### Calculated mean nearest-neighbour distance and effective electron mass of crystals of space group Cm

For 10 crystals of space group Cm, the mean nearest-neighbour distance and effective electron mass were calculated with LDA, using SIESTA 5.4.2, and are listed below.

| crystal | mean nearest-neighbour distance (Å) | electron mass (mₑ) |
|---|---|---|
| CrW3O12 | 1.762 | 0.46 |
| In2SiGeO7 | 1.762 | 0.30 |
| TaNbAl2O8 | 1.850 | 1.34 |
| HfSi3Ge2N8 | 1.863 | 0.39 |
| TaNb3N4O4 | 1.936 | 0.77 |
| Al2PN | 2.006 | 0.30 |
| Si10GeSn | 2.367 | 0.25 |
| Ga2AsP | 2.370 | 0.08 |
| Cd6Te4SeS | 2.654 | 0.05 |
| Rb3Ge3I6Br2Cl | 2.868 | 0.10 |

The effective electron mass is largest for TaNbAl2O8, at 1.34 mₑ, and smallest for Cd6Te4SeS, at 0.05 mₑ. In most cases, a larger mean nearest-neighbour distance goes with a smaller effective electron mass. The tendency does not hold for TaNb3N4O4 compared with In2SiGeO7. Although the mean nearest-neighbour distance of TaNb3N4O4 is larger, at 1.936 Å against 1.762 Å, its effective electron mass of 0.77 mₑ is larger than the 0.30 mₑ of In2SiGeO7. TaNbAl2O8 and HfSi3Ge2N8 have nearly the same mean nearest-neighbour distance (1.850 Å and 1.863 Å) but clearly different effective electron masses (1.34 mₑ and 0.39 mₑ). A mean effective electron mass of 0.72 mₑ is found for the 4 crystals that contain oxygen, compared with 0.20 mₑ for the rest.